**Formation energy and band gap across crystals that contain selenium**

The table below lists the calculated formation energy and band gap of 10 crystals that contain selenium. All values were obtained with LAK in VASP 6.6.1.

```
crystal       structure  formation energy (eV/atom)  band gap (eV)
Mg6TeSe5           C2/m                       -1.21           2.05
Ca3SeO2           P-3m1                       -2.71           2.00
Mg3SeO2           P-3m1                       -2.07           0.00
Mg2Cd2TeSe3          Cm                       -1.03           1.64
Mg5SeS4           I-4m2                       -1.64           4.00
AlAgSeS      I2_12_12_1                       -0.87           2.36
Sc2AsSe            R-3m                       -1.59           0.00
Sr3SeO2           P-3m1                       -2.63           2.27
ZrSe          NiAs type                       -1.28           0.00
MgHgTeSe           Pmm2                       -0.60           0.80
```

Knowing the formation energy of one of these crystals says little about its band gap. The sequence Mg3SeO2 0.00 eV, Ca3SeO2 2.00 eV, Sr3SeO2 2.27 eV exchanges one element for the next one down its group, and the band gap increases steadily along the way.